# Calculated surface energy and mean nearest-neighbour distance for films with (11-20) faces

Calculations with PET-MAD-S 1.6 in UPET gave the surface energy and mean nearest-neighbour distance listed here. The table holds 11 films with (11-20) faces.

\begin{tabular}{lrrrr}
\hline
crystal & crystal structure & film & surface energy (J/m²) & mean nearest-neighbour distance (Å) \\
\hline
ZrNbN2(11-20) & P-6m2 & 7.6 Å & 2.70 & 2.14 \\
NbMoN2(11-20) & P3m1 & 5.8 Å & 2.61 & 2.07 \\
YScAlN3(11-20) & P3m1 & 9.6 Å & 2.04 & 2.05 \\
Co2NiSi6(11-20) & P-3m1 & 5.6 Å & 1.78 & 2.28 \\
Al4PN3(11-20) & P3m1 & 6.5 Å & 1.20 & 1.88 \\
Al3Ag(11-20) & P-6m2 & 13.0 Å & 1.04 & 2.76 \\
LaZnAgAs2(11-20) & P3m1 & 4.3 Å & 0.69 & 2.59 \\
GaP(11-20) & wurtzite & 3.9 Å & 0.67 & 2.28 \\
CaMg2Bi2(11-20) & P-3m1 & 7.1 Å & 0.65 & 2.96 \\
InAg(11-20) & WC type & 6.3 Å & 0.56 & 2.81 \\
Sb(11-20) & R-3m & 4.4 Å & 0.30 & 2.88 \\
\hline
\end{tabular}

Sort the crystals by surface energy. The mean nearest-neighbour distance then mostly falls along the list. So a higher surface energy tends to go with a smaller mean nearest-neighbour distance. Compare ZrNbN2(11-20) with Al4PN3(11-20). ZrNbN2(11-20) has the higher surface energy: 2.70 J/m² against 1.20 J/m². Its mean nearest-neighbour distance is larger, though: 2.14 Å against 1.88 Å. The same happens with Al3Ag(11-20) and GaP(11-20). Here Al3Ag(11-20) has a higher surface energy of 1.04 J/m², while GaP(11-20) has 0.67 J/m². Still, the mean nearest-neighbour distance of Al3Ag(11-20) is larger: 2.76 Å, compared with 2.28 Å for GaP(11-20).